We calculated the band gaps of 11 crystals of three elements with vdW-DF-cx in SIESTA, and the table summarizes the results. Structural relaxation was done beforehand with r2SCAN+rVV10. Keep in mind that the mean atomic mass is taken from the formula and is not an outcome of the calculations.

| crystal | structure | band gap (eV) | mean atomic mass (u) |
|---|---|---|---|
| SnPbO2 | Pmma | 0.32 | 89 |
| GePb5O8 | P-1 | 2.20 | 88 |
| GaBSb2 | Aem2 | 0.00 | 81 |
| Ni2AsI | R3m | 0.00 | 80 |
| CoPSe3 | R-3 | 0.00 | 65 |
| ZnSn3O4 | P4mm | 1.04 | 61 |
| AlPSe3 | R-3 | 0.00 | 59 |
| Si3SnO6 | R-3 | 0.98 | 30 |
| GaBN2 | Aem2 | 2.70 | 27 |
| B4SbN3 | Amm2 | 0.00 | 26 |
| B4AsN3 | Amm2 | 0.28 | 20 |

With mean atomic masses of 89 u and 88 u, SnPbO2 and GePb5O8 are hardly different in this respect. Their band gaps, 0.32 eV and 2.20 eV, are clearly apart. Knowing the mean atomic mass of a crystal in this table tells you little about its band gap.